The table lists the formation energy, band gap and lattice parameter a of 6 crystals of space group I-4m2 that contain sulfur, which we calculate with PBEsol+D3(BJ) in SIESTA.

| crystal | formation energy (eV/atom) | band gap (eV) | a (Å) |
|---|---|---|---|
| Mg5SeS4 | -1.46 | 3.01 | 4.031 |
| Mg4CdSe3S2 | -1.17 | 2.16 | 4.154 |
| Zn5SeS4 | -0.77 | 2.14 | 3.820 |
| Zn4CdSe3S2 | -0.59 | 1.42 | 3.952 |
| Zn5Te2S3 | -0.48 | 1.26 | 4.009 |
| Hg5SeS4 | -0.28 | 0.00 | 4.167 |

Sorting by lattice parameter a leaves the formation energy without a clear pattern. The lattice parameter a is largest for Hg5SeS4, at 4.167 Å, and smallest for Zn5SeS4, at 3.820 Å.

The lattice parameter a of Mg4CdSe3S2 is 4.154 Å and that of Hg5SeS4 is 4.167 Å, almost the same, yet the formation energy differs clearly, -1.17 eV/atom against -0.28 eV/atom. The 3 crystals that contain zinc have a mean lattice parameter a of 3.927 Å, the others one of 4.117 Å.